**The surface energy and mean nearest-neighbour distance of films that contain molybdenum from calculation**

This table holds calculated surface energy and mean nearest-neighbour distance for 16 films that contain molybdenum. The calculations used PET-MAD-S 1.6 and were run in UPET.

```
crystal,crystal structure,film,surface energy (J/m²),mean nearest-neighbour distance (Å)
TaWMo(100),Fmm2,7.9 Å,3.584,2.6433
WMoC(001),P2_12_12,12.0 Å,3.428,2.0762
ZrHfMo2C4(010),C2/m,7.9 Å,3.054,2.0991
NbMo3(0001),R-3m,5.5 Å,3.043,2.5543
VMoN2(11-20),P-6m2,8.5 Å,2.872,2.0372
IrMo(100),Pmma,11.1 Å,2.831,2.6471
Ir3Mo(111),Cu3Au type,6.7 Å,2.748,2.6628
TaMoCN(11-20),P-6m2,5.8 Å,2.611,2.0454
TiAlMoC(11-20),P-3m1,7.6 Å,2.589,2.2054
MoSi3C4(11-20),P3m1,6.2 Å,2.443,1.8308
HfMoP(10-10),P-62m,5.9 Å,2.372,2.5430
W3MoSi8(010),Immm,7.8 Å,2.140,2.5374
WMo2N3(11-20),P-6m2,8.5 Å,2.090,2.1022
MoAs(110),Pnma,8.9 Å,1.976,2.4789
WMoSi2Ge2(010),Cmmm,4.0 Å,1.654,2.5548
HfMoO5(010),Cm,3.8 Å,0.429,1.8491
```

In this set, Ir3Mo(111) has the largest mean nearest-neighbour distance and MoSi3C4(11-20) the smallest mean nearest-neighbour distance, with values of 2.6628 Å and 1.8308 Å. The mean nearest-neighbour distance does not follow the surface energy in any clear way here. Although VMoN2(11-20) and IrMo(100) match closely in surface energy (2.872 J/m² against 2.831 J/m²), their mean nearest-neighbour distance is clearly different (2.0372 Å against 2.6471 Å).